Here are 6 films with (010) faces, and for each one we've got the electron affinity, minimum direct gap and ionisation energy, computed with HSEsol using VASP. Before any of this, the crystal structures were relaxed using PBEsol.

```
crystal,crystal structure,film,electron affinity (eV),minimum direct gap (eV),ionisation energy (eV)
Sn2Sb2Te5(010),Cm,6.2 Å,3.81,0.830,4.59
Ge2SnSe3(010),Cm,6.0 Å,3.89,1.040,4.92
NaLiH4N2(010),Fdd2,10.5 Å,1.40,3.572,4.97
In3Sb2P(010),Imm2,6.7 Å,4.39,1.309,5.23
HfTiO4(010),P2_12_12,10.2 Å,3.43,4.472,7.89
CaF2(010),Pnma,7.1 Å,1.07,8.481,9.53
```

There's a general trend here: the larger the minimum direct gap, the higher the ionisation energy, more or less. One exception is NaLiH4N2(010) against In3Sb2P(010): NaLiH4N2(010) has the larger minimum direct gap (3.572 eV versus 1.309 eV), but its ionisation energy is lower, 4.97 eV versus 5.23 eV.